For 11 point defects in crystals that contain hydrogen, the maximum shift of a host atom, defect formation energy and maximum gap near the Fermi level were computed with r2SCAN, using VASP. The results are given in the table.

| crystal | crystal structure | defect | max. shift of a host atom (Å) | defect formation energy (eV) | max. gap near the Fermi level (eV) |
|---|---|---|---|---|---|
| Sr2H3I | P-3m1 | I vacancy, cell of 23 atoms | 0.019 | 4.00 | 0.386 |
| CsCaH3 | cubic perovskite | H vacancy, cell of 39 atoms | 0.034 | 1.35 | 2.619 |
| CsRbH2 | P4/mmm | Rb-on-Cs antisite, cell of 32 atoms | 0.060 | 0.06 | 2.848 |
| NaHS | P2_1/m | H vacancy, cell of 35 atoms | 0.087 | 1.52 | 3.168 |
| H4NF | P6_3mc | H vacancy (site 1 of 2), cell of 35 atoms | 0.238 | 3.04 | 3.242 |
| CsKHCl | P4mm | Cs vacancy, cell of 31 atoms | 0.262 | 3.24 | 3.432 |
| MnH4Cl2O2 | C2/m | H vacancy, cell of 35 atoms | 0.420 | 1.65 | 1.234 |
| NaH2N | Fddd | Na interstitial, cell of 33 atoms | 1.109 | 0.96 | 2.212 |
| LiH2N | I-4 | N vacancy, cell of 31 atoms | 1.265 | 3.37 | 2.853 |
| KCuH3 | I4/mcm | C interstitial, cell of 31 atoms | 1.548 | 1.39 | 0.557 |
| CaH2 | Pnma | Ca vacancy, cell of 23 atoms | 2.780 | 4.10 | 2.849 |

The maximum gap near the Fermi level and the defect formation energy do not appear to be related in any clear way for these crystals. The defects are neutral, and their energies are for atoms exchanged with the pure elements.